Calculations with SevenNet-0 in SevenNet give the elastic constant C11 and shear modulus of the 8 crystals that contain nitrogen shown in the table.

| crystal | structure | C11 (GPa) | shear modulus (GPa) |
|---|---|---|---|
| ZrHfMoN3 | P3m1 | 274.91 | 13.8 |
| Zr3HfAlInN2 | P3m1 | 189.17 | 43.4 |
| Ta5NbN6 | P-6 | 353.17 | 81.5 |
| Hf3MoN4 | P-6m2 | 340.19 | 83.2 |
| Ge5SnN8 | F-43m | 269.08 | 91.4 |
| Al2GaN3 | P3m1 | 359.85 | 96.8 |
| MoN | WC type | 424.41 | 102.6 |
| WMoN2 | P-3m1 | 569.24 | 128.5 |

The highest shear modulus in the table belongs to WMoN2, with 128.5 GPa. The lowest belongs to ZrHfMoN3, with 13.8 GPa. A higher elastic constant C11 mostly goes with a higher shear modulus in this table. Compare Ta5NbN6 and Ge5SnN8: the elastic constant C11 is 353.17 GPa for Ta5NbN6 and 269.08 GPa for Ge5SnN8, so Ta5NbN6 has the higher elastic constant C11. Its shear modulus, however, is lower: 81.5 GPa against 91.4 GPa.